Values of density, effective hole mass and minimum direct gap obtained for crystals of three elements

Using CP2K 2026.2 with LDA, the density, effective hole mass and minimum direct gap were computed for 12 crystals of three elements. The table below summarises the results.

```
crystal   structure  density (g/cm³)  hole mass (mₑ)  minimum direct gap (eV)
Ca2AsI         R-3m             4.05           0.532                    1.697
Al8As5P3       Amm2             3.31           0.296                    1.387
ZrBrN          Pmmn             5.00           0.671                    1.713
ZnSiN2         P3m1             4.94           0.792                    1.232
B6PN5         P-6m2             2.32           0.117                    0.552
ZrSO         P4/nmm             5.87           0.441                    0.605
AlBN2        Pca2_1             3.57           0.673                    4.491
ZrNCl          R-3m             4.75           0.819                    2.086
InPO3           R3m             5.66           0.964                    1.353
ZnCd7S8        P3m1             4.86           0.298                    0.962
Al3InAs4        R3m             4.36           0.200                    1.004
ZrSi3O8        Cmmm             4.75           1.676                    2.704
```

On the whole, where the minimum direct gap was larger, the effective hole mass was larger too. Compared with ZnSiN2, Ca2AsI had a larger minimum direct gap, 1.697 eV against 1.232 eV, and yet a smaller effective hole mass, 0.532 mₑ against 0.792 mₑ, contrary to the tendency. Splitting the table gave a mean effective hole mass of 1.027 mₑ for the 3 crystals that contain oxygen and of 0.489 mₑ for the others.

The volumes obtained with LDA were likely slightly smaller than measured values, which made the densities slightly too high.